Maximum atomic spin moment, substitution energy and gap between filled and empty levels of chromium-doped crystals that contain oxygen

The values below are calculated, not measured. They give the maximum atomic spin moment, substitution energy and gap between filled and empty levels of 7 chromium-doped crystals that contain oxygen, from PBEsol runs in the unnamed plane-wave code.

```
crystal   crystal structure                      defect  max. spin moment of an atom (μB)  substitution energy (eV)  gap between filled and empty levels (eV)
BiFeO3                  R3c  Cr-doped, cell of 40 atoms                              3.52                     −0.35                                       0.7
MgO               rock salt  Cr-doped, cell of 54 atoms                              3.21                      3.72                                       0.5
InGaZnO4                R3m  Cr-doped, cell of 28 atoms                              2.58                     −0.36                                       0.3
GeNi2O4              spinel  Cr-doped, cell of 28 atoms                              2.47                     −1.95                                       0.0
NiMoO4                 P2/c  Cr-doped, cell of 24 atoms                              2.33                     −2.70                                       0.0
SiO2               P4_2/mnm  Cr-doped, cell of 48 atoms                              1.70                      3.11                                       0.1
ZrSiO4             I4_1/amd  Cr-doped, cell of 48 atoms                              1.47                      3.79                                       1.0
```

- Knowing the substitution energy of a crystal here does not tell us much about its maximum atomic spin moment.
- The substitution energy is almost equal for Cr-doped MgO (3.72 eV) and Cr-doped ZrSiO4 (3.79 eV). The maximum atomic spin moment is not: 3.21 μB for Cr-doped MgO, 1.47 μB for Cr-doped ZrSiO4.
- The maximum atomic spin moment ranges from 1.47 μB for Cr-doped ZrSiO4 to 3.52 μB for Cr-doped BiFeO3.

Each defect is neutral, and its energy is for exchange of atoms with the pure elements.